## Results for crystals that contain lutetium: density and volume per atom

Each of the 12 crystals that contain lutetium in the table was calculated with MS2 in GPAW, and the table gives the resulting density and volume per atom.

| crystal | structure | density (g/cm³) | volume per atom (Å³) |
|---|---|---|---|
| LiLuO2 | I4_1/amd | 7.6 | 11.74 |
| LuBi | rock salt | 11.1 | 28.68 |
| LuNiSb | half-Heusler | 10.1 | 19.49 |
| LuNi2Sn | Heusler | 11.0 | 15.56 |
| LuAuGe | P6_3mc | 12.7 | 19.36 |
| LuAgO2 | R-3m | 8.4 | 15.47 |
| LuBe2N2Cl | P-6m2 | 6.3 | 11.22 |
| LuNi2B2C | I4/mmm | 8.8 | 10.28 |
| LuBO3 | R-3c | 6.9 | 11.23 |
| LuIr | CsCl type | 16.9 | 18.09 |
| LuN | rock salt | 12.0 | 13.06 |
| LuAu | CsCl type | 14.7 | 21.01 |

The largest volume per atom in the table belongs to LuBi (28.68 Å³), the smallest to LuNi2B2C (10.28 Å³). As a rule, though not without exceptions, the volume per atom is larger for crystals whose density is higher.

The tendency does not hold for LuIr and LuBi. Although the density of LuIr is higher (16.9 g/cm³ compared with 11.1 g/cm³), its volume per atom of 18.09 Å³ is smaller than the 28.68 Å³ of LuBi. In these calculations the density is found as the ratio of mean atomic mass to volume per atom. When the mass is given in u and the volume in Å³, a factor of 1.6605 converts the ratio to g/cm³. With densities of 11.1 g/cm³ and 11.0 g/cm³, LuBi and LuNi2Sn are almost alike in this respect, but the volume per atom is 28.68 Å³ for LuBi and 15.56 Å³ for LuNi2Sn.